The table below lists the effective electron mass, effective hole mass and volume per atom of 16 crystals of space group C2/m, as calculated with rev-vdW-DF2 in VASP. The column for mean atomic mass follows from the formula of each crystal and does not depend on the calculations.

```
crystal	electron mass (mₑ)	hole mass (mₑ)	volume per atom (Å³)	mean atomic mass (u)
CdNi2Br6	1.822	1.337	25.27	78.80
BiCl	0.152	0.273	31.32	122.22
GeSnBi4Te8	0.116	0.085	33.32	146.29
GaSe	0.231	0.286	24.89	74.35
Hf2SnS6	0.593	0.653	22.53	74.23
GaB3N4	0.710	0.810	10.04	19.77
CdSnCl4	0.646	1.652	27.14	62.15
Zr4HfPtS12	0.699	0.880	21.88	62.40
Sn2H2O	0.690	0.304	16.91	51.09
ZnGeO2	0.213	0.878	12.01	42.50
Hf2PtS6	1.131	0.573	20.93	82.71
BiBr	0.169	0.435	34.98	144.44
PtSnSe3S	0.635	0.299	22.80	97.13
PtSn2S6	0.438	0.536	21.53	69.43
ZrHfMo4O16	1.031	2.346	14.96	41.34
BiI	0.156	0.512	40.20	167.94
```

The extremes of the effective electron mass in this set are CdNi2Br6, at 1.822 mₑ, and GeSnBi4Te8, at 0.116 mₑ, the former being the largest and the latter the smallest. A larger effective electron mass is usually accompanied by a larger effective hole mass in this table. An exception is Sn2H2O compared with ZnGeO2. Its effective electron mass is larger: 0.690 mₑ versus 0.213 mₑ. Its effective hole mass is smaller: 0.304 mₑ versus 0.878 mₑ. With effective electron masses of 0.646 mₑ and 0.635 mₑ, CdSnCl4 and PtSnSe3S are almost alike in this respect, whereas their effective hole masses, 1.652 mₑ and 0.299 mₑ, are clearly apart.